### Ionisation energy and minimum direct gap across films that contain silicon

The table lists 12 films that contain silicon with their ionisation energy and minimum direct gap. I calculated all values with LDA in VASP. Before these calculations, all structures were relaxed with PBEsol.

| crystal | crystal structure | film | ionisation energy (eV) | minimum direct gap (eV) |
|---|---|---|---|---|
| SiO2(110) | C222_1 | 4.4 Å | 8.7 | 5.38 |
| SiGeO4(100) | P-42_1m | 4.3 Å | 9.0 | 3.14 |
| Si2N2O(010) | Cmc2_1 | 8.3 Å | 6.8 | 3.05 |
| TiSiO4(100) | Pmn2_1 | 8.4 Å | 6.5 | 2.17 |
| Si5Ge(100) | Imm2 | 3.9 Å, H-capped | 5.2 | 1.97 |
| SnSiO4(010) | Cmmm | 12.9 Å | 7.6 | 1.57 |
| SiGe(110) | zinc blende | 5.9 Å, H-capped | 4.8 | 1.44 |
| Si2Ge(100) | C2/m | 5.8 Å, H-capped | 5.0 | 1.40 |
| SiGe3(10-11) | R-3m | 6.8 Å, H-capped | 4.9 | 1.18 |
| Si3GeC2(100) | Imm2 | 9.6 Å | 5.5 | 0.63 |
| SiGe2Pb(11-20) | P3m1 | 10.4 Å | 4.8 | 0.39 |
| BaTlSiH(11-20) | P3m1 | 4.5 Å | 3.8 | 0.39 |

The 5 crystals that contain oxygen have a mean minimum direct gap of 3.06 eV. The others average 1.06 eV. On the whole, the ionisation energy follows the minimum direct gap: a larger minimum direct gap mostly comes with a higher ionisation energy. SiGe(110) and Si3GeC2(100) do not fit the tendency. With 1.44 eV against 0.63 eV, SiGe(110) has the larger minimum direct gap, while its ionisation energy of 4.8 eV is lower than the 5.5 eV of Si3GeC2(100). Likewise, TiSiO4(100) and SnSiO4(010) do not follow the pattern. The larger minimum direct gap belongs to TiSiO4(100) (2.17 eV vs. 1.57 eV for SnSiO4(010)), while the ionisation energy of TiSiO4(100), 6.5 eV, is lower than that of SnSiO4(010), 7.6 eV.